### Minimum optical phonon frequency, mean nearest-neighbour distance and maximum zone-centre phonon frequency without LO shift of crystals of two elements

We calculated the minimum optical phonon frequency, mean nearest-neighbour distance and maximum zone-centre phonon frequency without LO shift of 13 crystals of two elements. The method was PBE. The calculations ran in CP2K. The mean atomic mass was not calculated. It is taken from the formula.

```
crystal     structure  min. optical phonon at Γ (cm⁻¹)  mean nearest-neighbour distance (Å)  max. phonon at Γ, no LO shift (cm⁻¹)  mean atomic mass (u)
SrCa           P4/mmm                           107.63                                 4.07                                 138.5                  63.8
AlIn          WC type                            53.57                                 3.17                                 191.4                  70.9
ZrGa          WC type                            95.55                                 2.99                                 229.0                  80.5
TeS3            Im-3m                           138.77                                 2.77                                 229.2                  55.9
Ge7Sn           P-43m                            62.32                                 2.54                                 253.7                  78.4
ZrSe2           I-42d                            44.13                                 2.55                                 260.6                  83.1
TaAl          WC type                           168.09                                 2.87                                 326.8                 104.0
Al2Ni           P-3m1                           166.72                                 2.48                                 350.0                  37.6
Li2S     antifluorite                           321.37                                 2.47                                 379.0                  15.3
SiGe             P3m1                            64.73                                 2.41                                 468.8                  50.4
Si5Ge            Imm2                           118.51                                 2.37                                 497.6                  35.5
Li2O            Pn-3m                            30.64                                 1.82                                 717.7                  10.0
IrO2           rutile                           177.78                                 1.97                                 732.6                  74.7
```

Crystals with a higher maximum zone-centre phonon frequency without LO shift mostly have a smaller mean nearest-neighbour distance. The tendency does not hold for TaAl and Ge7Sn. The maximum zone-centre phonon frequency without LO shift of TaAl is 326.8 cm⁻¹, that of Ge7Sn is 253.7 cm⁻¹. The mean nearest-neighbour distance of TaAl is 2.87 Å, that of Ge7Sn is 2.54 Å, so it is larger for TaAl. No crystal in the table has a mean nearest-neighbour distance above that of SrCa, which is 4.07 Å. No crystal has one below that of Li2O, which is 1.82 Å.